**Calculated substitution energy, distance to the site's neighbours and change in volume per atom of point defects in crystals that contain selenium**

This table lists 11 point defects in crystals that contain selenium together with their substitution energy, distance to the site's neighbours and change in volume per atom, each computed with PET-OMat-S+D3(BJ) as implemented in UPET 0.3.1.

| crystal | crystal structure | defect | substitution energy (eV) | mean distance to neighbours (Å) | change in volume (%) |
|---|---|---|---|---|---|
| MgSe | zinc blende | Pt-doped, cell of 54 atoms | 4.32 | 2.5228 | −0.30 |
| WMoSe4 | P-6m2 | Sb-doped, cell of 24 atoms | 4.20 | 2.7127 | 3.16 |
| Zn2SeS | R3m | Bi-doped, cell of 32 atoms | 3.63 | 2.6007 | 3.20 |
| WTeSe | P6_3mc | Sn-doped, −1.5% biaxial strain in the (0001) plane, cell of 24 atoms | 3.11 | 2.8023 | 1.92 |
| WSe2 | P6_3/mmc | Bi-doped, +2.4% biaxial strain in the (0001) plane, cell of 24 atoms | 1.90 | 2.8504 | 1.67 |
| MgZnSe2 | R-3m | P-doped, cell of 52 atoms | 1.74 | 2.5230 | −0.18 |
| WMoSeS3 | P3m1 | As-doped, cell of 36 atoms | 1.10 | 2.5711 | −0.34 |
| WMo3Se3S5 | Cm | Cr-doped, cell of 24 atoms | 0.66 | 2.3776 | −0.95 |
| SnSeS | P3m1 | Te-doped, cell of 36 atoms | 0.60 | 2.8962 | 1.20 |
| InSe | P6_3/mmc | Sr-doped, cell of 32 atoms | −0.61 | 2.9543 | 2.36 |
| W4SeS7 | P3m1 | Ta-doped, cell of 48 atoms | −0.83 | 2.4348 | 0.28 |

The distance to the site's neighbours is largest for Sr-doped InSe, at 2.9543 Å, and smallest for Cr-doped WMo3Se3S5, at 2.3776 Å. A larger distance to the site's neighbours is, for the most part, accompanied by a larger change in volume per atom. Comparing Te-doped SnSeS with Bi-doped Zn2SeS illustrates a departure from the trend. With a distance to the site's neighbours of 2.8962 Å against 2.6007 Å, Te-doped SnSeS might be expected to follow the pattern, yet its change in volume per atom of 1.20 % is smaller than the 3.20 % found for Bi-doped Zn2SeS. The tendency is broken too by As-doped WMoSeS3 relative to Ta-doped W4SeS7: despite the larger distance to the site's neighbours of As-doped WMoSeS3 (2.5711 Å, against 2.4348 Å for Ta-doped W4SeS7), the change in volume per atom of As-doped WMoSeS3 (−0.34 %) is smaller than that of Ta-doped W4SeS7 (0.28 %).